## Results for point defects in crystals that contain oxygen: gap between filled and empty levels, distance to the site's neighbours and change in volume per atom

The table lists gap between filled and empty levels, distance to the site's neighbours and change in volume per atom for 15 point defects in crystals that contain oxygen. I calculated every value with r2SCAN, running the unnamed code.

| crystal | crystal structure | defect | gap between filled and empty levels (eV) | mean distance to neighbours (Å) | change in volume (%) |
|---|---|---|---|---|---|
| PbTiO3 | P4mm | 25% V | 1.3 | 1.905 | 0.73 |
| SnO2 | Pa-3 | Ge-doped, cell of 48 atoms | 1.5 | 1.949 | -1.45 |
| SiO2 | I-42d | Te-doped, cell of 24 atoms | 4.5 | 1.957 | 1.97 |
| MgSiO3 | C2/c | 12.5% Sb | 0.9 | 1.980 | 4.26 |
| ZnSiO3 | R-3 | 12.5% Sn | 4.1 | 2.027 | 3.58 |
| Mg4NiO5 | C2/m | Fe-doped, cell of 50 atoms | 0.7 | 2.139 | 0.47 |
| TiZnO3 | R3c | In-doped, cell of 40 atoms | 0.0 | 2.168 | 1.42 |
| LiNbO3 | R3c | H-doped, cell of 40 atoms | 0.0 | 2.175 | 0.21 |
| MgO | rock salt | 12.5% Au | 0.5 | 2.279 | 7.55 |
| Ta2O5 | Pmmn | 2.5% As | 1.1 | 2.394 | 1.85 |
| Ba2In2O5 | Ima2 | S-doped, cell of 36 atoms | 1.3 | 2.427 | 3.46 |
| MgZn4CdO6 | Cm | Cl-doped, cell of 24 atoms | 0.0 | 2.432 | 5.88 |
| SrTiO3 | I4/mcm | Sc-doped, cell of 40 atoms | 0.0 | 2.670 | -1.51 |
| Mg6CdO7 | R-3m | 14.3% Cl | 0.0 | 2.816 | 24.07 |
| Ca3GeO | Imma | Sb-doped, cell of 30 atoms | 0.0 | 3.391 | 0.71 |

Broadly speaking, a crystal with a larger gap between filled and empty levels has a smaller distance to the site's neighbours, but the pattern is not strict. Compare S-doped Ba2In2O5 with In-doped TiZnO3. The gap between filled and empty levels of S-doped Ba2In2O5 is larger (1.3 eV against 0.0 eV), and still its distance to the site's neighbours of 2.427 Å is larger than that of In-doped TiZnO3, which is 2.168 Å.

Another case is ZnSiO3 with 12.5% Sn, which has a larger gap between filled and empty levels than PbTiO3 with 25% V (4.1 eV vs. 1.3 eV) and still ends up with a larger distance to the site's neighbours: 2.027 Å, compared with 1.905 Å for PbTiO3 with 25% V. Taking the 3 crystals that contain silicon, the mean gap between filled and empty levels is 3.2 eV, against 0.5 eV for the rest.